Below are calculated formation energy, mean nearest-neighbour distance and density for 9 crystals that contain tin. Method: r2SCAN, program: VASP. No calculation is behind the mean atomic mass. It is read off the formula.

| crystal | structure | formation energy (eV/atom) | mean nearest-neighbour distance (Å) | density (g/cm³) | mean atomic mass (u) |
|---|---|---|---|---|---|
| Ge4SnPb4C | R3m | 0.509 | 2.585 | 7.2 | 125.0 |
| SiGeSn4As8 | Pm | 0.145 | 2.496 | 4.8 | 83.9 |
| Si5SnAs8 | Pm | 0.109 | 2.374 | 4.2 | 61.3 |
| Ge3SnTe4 | P4/mmm | −0.045 | 2.981 | 6.3 | 105.9 |
| CdCu2SnSe4 | I-4 | −0.449 | 2.467 | 5.7 | 84.3 |
| SrCaPd8Sn4 | I422 | −0.675 | 2.768 | 8.6 | 103.8 |
| K2SnO3 | Pnma | −1.831 | 2.217 | 3.9 | 40.8 |
| CaSnO3 | P4mm | −2.408 | 2.107 | 5.2 | 41.4 |
| HfTi2SnO8 | Imm2 | −3.097 | 1.973 | 6.3 | 43.4 |

The density runs from 3.9 g/cm³ for K2SnO3 up to 8.6 g/cm³ for SrCaPd8Sn4. Crystals with a higher mean atomic mass mostly have a higher density as well, though not in every case. SiGeSn4As8 and HfTi2SnO8 go against this. SiGeSn4As8 has the higher mean atomic mass of the two (83.9 u against 43.4 u), yet its density is lower: 4.8 g/cm³ against 6.3 g/cm³. Density is mean atomic mass over volume per atom. For SiGeSn4As8 the atoms are heavier than for HfTi2SnO8, but the volume per atom is larger too, 28.848 Å³ against 11.385 Å³, and by enough to make SiGeSn4As8 the less dense of the two.

Keep in mind that some of these crystals exist only on paper. Calculations of this kind don't show which ones can be made.